# Films with (001) faces that contain carbon: density of states near the Fermi level and mean nearest-neighbour distance

The table holds the density of states near the Fermi level and mean nearest-neighbour distance of 10 films with (001) faces that contain carbon. All values are my own calculations with PBEsol, run in VASP 6.6.1.

| crystal | crystal structure | film | DOS within 0.2 eV of the Fermi level (states/eV per atom) | mean nearest-neighbour distance (Å) |
|---|---|---|---|---|
| Hf3PCN(001) | – | 14 Å, P at the surface | 0.502 | 2.24 |
| Hf3C2N(001) | Immm | 9.7 Å | 0.411 | 2.21 |
| ZrTa2C3(001) | I4/mmm | 13.5 Å | 0.341 | 2.19 |
| Nb2CN(001) | Pmmn | 12.5 Å | 0.448 | 2.16 |
| Ta2NbC3(001) | Cmcm | 6.7 Å | 0.356 | 2.15 |
| Ti2Ta2Nb2C3(001) | C2/m | 7.2 Å | 0.835 | 2.11 |
| Ti2NbCN2(001) | Immm | 9.1 Å | 0.470 | 2.08 |
| NbCrC2(001) | – | 9 Å, Cr at the surface | 0.602 | 2.04 |
| VWC2(001) | – | 8 Å, W at the surface | 0.552 | 2.02 |
| Fe2C(001) | Pnnm | 4.2 Å | 1.023 | 1.86 |

I see the density of states near the Fermi level and the mean nearest-neighbour distance moving in opposite directions in most cases: a crystal with a higher density of states near the Fermi level usually has a smaller mean nearest-neighbour distance. An exception I find is Hf3PCN(001), whose density of states near the Fermi level (0.502 states/eV per atom) is higher than that of Ta2NbC3(001) (0.356 states/eV per atom) while its mean nearest-neighbour distance (2.24 Å) is larger than that of Ta2NbC3(001) (2.15 Å). Of all entries, Hf3PCN(001) comes out with the largest mean nearest-neighbour distance (2.24 Å), while Fe2C(001) has the smallest (1.86 Å).